Band gap, surface energy and electron affinity of films with (11-20) faces

This table lists band gap, surface energy and electron affinity for 14 films with (11-20) faces, all calculated with PBEsol in GPAW 26.7.0 with local orbitals.

| crystal | crystal structure | film | band gap (eV) | surface energy (J/m²) | electron affinity (eV) |
|---|---|---|---|---|---|
| LiCuBrCl(11-20) | P3m1 | 15.5 Å | 1.58 | 0.05 | 2.8 |
| CdHgTeS(11-20) | P3m1 | 8.7 Å | 1.11 | 0.22 | 4.4 |
| ZnCdTeSe(11-20) | P3m1 | 4.3 Å | 2.66 | 0.25 | 3.1 |
| Zn2AsI(11-20) | P3m1 | 4.2 Å | 2.81 | 0.31 | 2.9 |
| GeSnSeS(11-20) | R3m | 4.0 Å | 1.09 | 0.32 | 3.7 |
| GaInSbAs(11-20) | P3m1 | 8.6 Å | 1.03 | 0.35 | 3.7 |
| GeS(11-20) | R3m | 11.3 Å | 0.78 | 0.46 | 4.0 |
| In2SbP(11-20) | R3m | 8.8 Å | 1.00 | 0.48 | 3.8 |
| AlGaBSb3(11-20) | P3m1 | 8.3 Å | 0.50 | 0.52 | 4.1 |
| AlGa3Sb4(11-20) | P3m1 | 6.5 Å | 0.48 | 0.55 | 4.4 |
| MgCdS2(11-20) | P3m1 | 8.2 Å | 2.50 | 0.56 | 4.0 |
| AlGaSbAs(11-20) | R3m | 12.6 Å | 0.67 | 0.61 | 4.0 |
| ZnS(11-20) | wurtzite | 5.7 Å | 2.84 | 0.62 | 3.4 |
| ScAlO3(11-20) | R3c | 7.6 Å | 3.65 | 1.72 | 3.0 |

The largest band gap in the table belongs to ScAlO3(11-20), at 3.65 eV, and the smallest to AlGa3Sb4(11-20), at 0.48 eV. Crystals with a larger electron affinity mostly have a smaller band gap. One exception is ZnS(11-20) against LiCuBrCl(11-20): ZnS(11-20) has the larger electron affinity (3.4 eV versus 2.8 eV), but its band gap is larger, 2.84 eV versus 1.58 eV. Compare CdHgTeS(11-20) with GeS(11-20) as well: CdHgTeS(11-20) has a larger electron affinity, 4.4 eV against 4.0 eV, and still its band gap of 1.11 eV is larger than the 0.78 eV we get for GeS(11-20). Take the 3 crystals that contain zinc: mean band gap 2.77 eV. The others: mean band gap 1.31 eV.